# Density and mean nearest-neighbour distance of crystals of space group P-3m1 that contain iridium

For 12 crystals of space group P-3m1 that contain iridium, the density and mean nearest-neighbour distance were calculated with PET-OMat-S using UPET and are given below. The mean atomic mass follows from the composition and is therefore not a calculated result.

| crystal | density (g/cm³) | mean atomic mass (u) | mean nearest-neighbour distance (Å) |
|---|---|---|---|
| IrRu | 17.21 | 146.64 | 2.65 |
| PdIr | 16.70 | 149.32 | 2.73 |
| CoIr2Ru3 | 15.14 | 124.43 | 2.64 |
| IrRu4 | 14.23 | 119.30 | 2.66 |
| Co3IrRu2 | 12.40 | 95.19 | 2.55 |
| Co6Ir | 11.17 | 77.97 | 2.47 |
| Co6AgIr | 11.07 | 81.71 | 2.48 |
| AlIr2Si2 | 10.35 | 93.52 | 2.43 |
| Al6Co2AgIr3 | 9.86 | 80.36 | 2.54 |
| NaIrS2 | 6.29 | 69.83 | 2.54 |
| Ni2IrSi6 | 6.25 | 53.12 | 2.37 |
| KIrS2 | 5.90 | 73.86 | 2.61 |

In most cases, the mean nearest-neighbour distance is larger where the mean atomic mass is higher. One departure is seen for AlIr2Si2, whose mean atomic mass of 93.52 u is higher than the 73.86 u of KIrS2, while its mean nearest-neighbour distance of 2.43 Å is smaller than the 2.61 Å of KIrS2.

A further exception is formed by Co6Ir and NaIrS2: Co6Ir has the higher mean atomic mass of the two (77.97 u against 69.83 u), yet its mean nearest-neighbour distance is smaller than that of NaIrS2 (2.47 Å against 2.54 Å). The mean nearest-neighbour distance ranges from 2.37 Å for Ni2IrSi6 to 2.73 Å for PdIr.